The table below lists the minimum direct gaps of 10 crystals of space group I4/mmm, calculated with PBE in FLEUR MaX-R8.1. Prior to these calculations, the geometries were relaxed with PBEsol. Only the mean atomic mass is taken directly from the formula rather than from the calculations.

```
crystal   minimum direct gap (eV)  mean atomic mass (u)
Y2Ga3N5                     0.490                    46
Sr4Sb2O                     1.059                    87
NaAgO                       1.480                    49
K2Na2I2O                    1.486                    56
Na2HgO2                     1.915                    56
Sr2TiO4                     2.188                    41
Li4AgF5                     2.672                    23
Sr2ZrO4                     3.342                    47
Mg2ZnO3                     3.417                    27
Sr2HfO4                     3.804                    60
```

The minimum direct gap is largest for Sr2HfO4 (3.804 eV) and smallest for Y2Ga3N5 (0.490 eV). Within this set, the mean atomic mass does not vary in any consistent way with the minimum direct gap. Along the series Sr2TiO4 2.188 eV, Sr2ZrO4 3.342 eV, Sr2HfO4 3.804 eV, in which a single element is replaced by its heavier congener, the minimum direct gap rises monotonically.